For 8 crystals that contain zirconium we list here the elastic constant C33, c-axis thermal expansion coefficient at 300 K and density, which were obtained from calculations with PBEsol, carried out in VASP 6.6.1.

| crystal | structure | C33 (GPa) | c-axis thermal expansion coefficient at 300 K (×10⁻⁶/K) | density (g/cm³) |
|---|---|---|---|---|
| Zr2CO | R-3m | 329 | 6.83 | 7.07 |
| ZrCO4 | I4_1/amd | 588 | 2.34 | 4.96 |
| ZrSiO | P4/nmm | 432 | 7.16 | 5.75 |
| ZrHf3N4 | P4/mmm | 630 | 5.63 | 12.39 |
| ZrAu2 | I4/mmm | 292 | 9.14 | 14.72 |
| ZrHf2C3 | P-3m1 | 468 | 5.18 | 10.82 |
| Zr2CN | R-3m | 461 | 5.79 | 7.04 |
| ZrHfC2 | P4/mmm | 524 | 5.43 | 9.78 |

The highest elastic constant C33 in the table belongs to ZrHf3N4 and the lowest to ZrAu2, the two values being 630 GPa and 292 GPa. The elastic constant C33 and the c-axis thermal expansion coefficient at 300 K tend to run in opposite directions: where the elastic constant C33 is higher, the c-axis thermal expansion coefficient at 300 K is mostly smaller. Compare ZrHf3N4 and ZrHf2C3. Although the elastic constant C33 of ZrHf3N4 is higher (630 GPa against 468 GPa), its c-axis thermal expansion coefficient at 300 K (5.63 ×10⁻⁶/K) is larger than the 5.18 ×10⁻⁶/K of ZrHf2C3. Grouping the crystals shows a mean elastic constant C33 of 541 GPa for the 3 that contain hafnium, set against 420 GPa for all the others.